The table below lists the mean nearest-neighbour distance, lattice parameter c and density of states near the Fermi level of 13 crystals with the hcp structure, which I calculated with rSCAN in VASP.

```
crystal  mean nearest-neighbour distance (Å)  c (Å)  DOS within 0.2 eV of the Fermi level (states/eV per atom)
Pb                                     3.475  5.906                                                      0.534
Bi                                     3.470  6.018                                                      0.595
Zr                                     3.180  5.143                                                      0.854
Mg                                     3.162  5.156                                                      0.337
Au                                     2.888  4.866                                                      0.281
Ag                                     2.884  4.789                                                      0.266
Al                                     2.825  4.643                                                      0.384
Pd                                     2.740  4.612                                                      2.213
Pt                                     2.738  4.760                                                      1.725
Ru                                     2.639  4.255                                                      0.789
Zn                                     2.597  4.982                                                      0.182
Cu                                     2.521  4.175                                                      0.305
Ni                                     2.443  4.061                                                      1.637
```

Pb has the largest mean nearest-neighbour distance in the table, 3.475 Å, and Ni has the smallest mean nearest-neighbour distance, 2.443 Å. Sorting by lattice parameter c roughly sorts by mean nearest-neighbour distance too, since larger lattice parameters c tend to come with larger mean nearest-neighbour distances. One pair that does not fit is Zn (lattice parameter c 4.982 Å, mean nearest-neighbour distance 2.597 Å) and Al (lattice parameter c 4.643 Å, mean nearest-neighbour distance 2.825 Å). The lattice parameter c of Zn is larger, and still its mean nearest-neighbour distance is smaller.